**Films that contain lanthanum: surface energy and mean nearest-neighbour distance**

We calculate the surface energy and mean nearest-neighbour distance of 11 films that contain lanthanum with PET-MAD-S 1.6, using UPET, and collect the values in the table below.

| crystal | crystal structure | film | surface energy (J/m²) | mean nearest-neighbour distance (Å) |
|---|---|---|---|---|
| La4BiSb(100) | I4mm | 7.0 Å | 0.867 | 3.30 |
| LaAu3(0001) | P6_3/mmc | 9.4 Å | 0.992 | 2.95 |
| LaS(001) | rock salt | 14.5 Å | 0.616 | 2.90 |
| La2Au2SnAs(11-20) | P-6m2 | 7.0 Å | 1.009 | 2.82 |
| Sr2LaTaAs4(100) | C2/m | 21.4 Å | 1.294 | 2.80 |
| LaAlSi2(11-20) | P-3m1 | 4.2 Å | 1.031 | 2.59 |
| LaTiSi2(100) | Pmn2_1 | 7.5 Å | 1.170 | 2.59 |
| LaPd2Si2(100) | I4/mmm | 8.6 Å | 1.403 | 2.55 |
| LaRu2Si2(100) | I4/mmm | 6.3 Å | 2.095 | 2.52 |
| LaNi2Ge2(100) | I4/mmm | 8.3 Å | 1.320 | 2.45 |
| LaAlO3(11-20) | R-3c | 5.4 Å | 1.447 | 1.94 |

La4BiSb(100) has the largest mean nearest-neighbour distance in the table, 3.30 Å, and LaAlO3(11-20) has the smallest, 1.94 Å. The table shows a general tendency for the mean nearest-neighbour distance to decrease as the surface energy increases, although not in every case. An exception is Sr2LaTaAs4(100): its surface energy of 1.294 J/m² is higher than that of LaAlSi2(11-20) (1.031 J/m²), while its mean nearest-neighbour distance of 2.80 Å is larger than that of LaAlSi2(11-20) (2.59 Å).